Crystals that contain germanium: calculated elastic constant C13, elastic constant C11 and density

The table lists elastic constant C13, elastic constant C11 and density for 7 crystals that contain germanium, all calculated at the PET-OMat-S level with UPET 0.3.1.

| crystal | structure | C13 (GPa) | C11 (GPa) | density (g/cm³) |
|---|---|---|---|---|
| Ru2SiGe | P4/mmm | 126 | 439.73 | 9.4 |
| Mo6Si2Ge | P-62m | 179 | 298.92 | 8.7 |
| ZrSi3Ge2N8 | R-3m | 90 | 477.03 | 5.1 |
| SiGe | P-6m2 | 27 | 146.23 | 3.8 |
| Ta6Si2Ge | P-62m | 159 | 313.74 | 13.4 |
| Cd2WGeO6 | R3 | 65 | 160.44 | 6.8 |
| Ni3Pt3Si2Ge | P-6 | 166 | 257.52 | 12.4 |

Of all entries, Ta6Si2Ge has the highest density (13.4 g/cm³) and SiGe the lowest (3.8 g/cm³). Sorting by density puts the crystals roughly, but not strictly, in order of rising elastic constant C13. Compare Ta6Si2Ge with Mo6Si2Ge. The density of Ta6Si2Ge is 13.4 g/cm³, that of Mo6Si2Ge 8.7 g/cm³, and yet the elastic constant C13 of Ta6Si2Ge (159 GPa) is lower than that of Mo6Si2Ge (179 GPa).